Crystals that contain cadmium: effective electron mass, minimum direct gap and mean nearest-neighbour distance

The effective electron mass, minimum direct gap and mean nearest-neighbour distance of 6 crystals that contain cadmium are given in the table below. None of these values is measured: each was calculated with PBE+D3 in SIESTA.

```
crystal             structure  electron mass (mₑ)  minimum direct gap (eV)  mean nearest-neighbour distance (Å)
Zn3Cd4Te6Se                Cm               0.071                     0.84                               2.6751
MgZnCd2Se4             P222_1               0.112                     1.31                               2.5481
Cd5Pb3Te8                  Cm               0.211                     1.06                               2.8756
CdF2                 fluorite               0.376                     3.53                               2.3651
CsCdF3       cubic perovskite               0.395                     4.18                               2.4561
Na6CdI8                 Fm-3m               0.427                     2.53                               3.1224
```

Of the crystals in the table, CsCdF3 has the largest minimum direct gap (4.18 eV) and Zn3Cd4Te6Se has the smallest minimum direct gap (0.84 eV). There is a general tendency for the effective electron mass to be larger where the minimum direct gap is larger. One exception concerns MgZnCd2Se4 and Cd5Pb3Te8. The minimum direct gap is larger for MgZnCd2Se4 (1.31 eV) than for Cd5Pb3Te8 (1.06 eV), while the effective electron mass of MgZnCd2Se4, at 0.112 mₑ, is smaller than that of Cd5Pb3Te8, at 0.211 mₑ.